All values in the table were calculated with r2SCAN in the unnamed code and give the density of states near the Fermi level and elastic constant C44 of 18 crystals that contain aluminium.

```
crystal     structure  DOS within 0.2 eV of the Fermi level (states/eV per atom)  C44 (GPa)
TiNb2Al        P4/mmm                                                        1.0      58.50
TiAlWMo         F-43m                                                        1.0     106.47
Ti2AlRu        P4/mmm                                                        0.9      83.89
TiAlRu2       Heusler                                                        0.9      98.99
Ba2AlOsS6       Fm-3m                                                        0.7      39.05
TiAlIr           I4mm                                                        0.7     110.43
Al2CoAu       Heusler                                                        0.6      83.03
Al6CuW         P4/mmm                                                        0.6      16.92
TiAlAg2          P4mm                                                        0.6      64.37
ZrTaAl2        P4/mmm                                                        0.5     118.04
Al3CoNiPt        P4mm                                                        0.4     120.49
Al2PtRh        P4/mmm                                                        0.4     102.27
TaAl5CuW       P4/mmm                                                        0.4     113.43
AlAg             R-3m                                                        0.3      31.33
AlPd             R-3m                                                        0.3      57.54
Al3CuAg          P3m1                                                        0.2      38.91
Al4Co2RhRu     I4/mmm                                                        0.2     141.52
Al2InBiAs2       P3m1                                                        0.1      21.86
```

The data show no clear connection between the density of states near the Fermi level and the elastic constant C44. The 3 crystals that contain cobalt have a mean elastic constant C44 of 115.01 GPa, the others one of 70.80 GPa. Among these crystals, Al4Co2RhRu has the highest elastic constant C44, at 141.52 GPa, and Al6CuW the lowest elastic constant C44, at 16.92 GPa.